**Substitution energy, change in volume per atom and distance to the site's neighbours of point defects in crystals that contain iodine**

We calculated the substitution energy, change in volume per atom and distance to the site's neighbours of 7 point defects in crystals that contain iodine with PET-OMat-S+D3(BJ). The runs were done in UPET. The table shows the results.

| crystal | crystal structure | defect | substitution energy (eV) | change in volume (%) | mean distance to neighbours (Å) |
|---|---|---|---|---|---|
| CdHgI4 | P-4m2 | S-doped, cell of 24 atoms | 1.790 | -3.769 | 2.47 |
| RbKIBr | P4/mmm | S-doped, cell of 32 atoms | 2.097 | -2.137 | 3.17 |
| SbSeI | Pnma | As-doped, cell of 24 atoms | 1.060 | -0.783 | 2.72 |
| BeI2 | Ibam | Cu-doped, cell of 30 atoms | 1.523 | -0.708 | 2.59 |
| KIF4 | I4/mcm | Te-doped, cell of 24 atoms | -0.743 | -0.452 | 2.07 |
| SnPb2I4Br2 | P3m1 | Cl-doped, cell of 36 atoms | -0.324 | -0.452 | 2.93 |
| BiSbS2I2 | Pmc2_1 | Pb-doped, cell of 24 atoms | 0.023 | 0.122 | 2.85 |

The largest value of the substitution energy is 2.097 eV, for S-doped RbKIBr. The smallest is -0.743 eV, for Te-doped KIF4. The substitution energy and the change in volume per atom tend to move in opposite directions. A higher substitution energy mostly goes with a smaller change in volume per atom. One exception is Pb-doped BiSbS2I2. It has a higher substitution energy than Te-doped KIF4 (0.023 eV against -0.743 eV), but a larger change in volume per atom (0.122 % against -0.452 %). Defect energies here are for neutral defects. Atoms come from or go to the pure elements.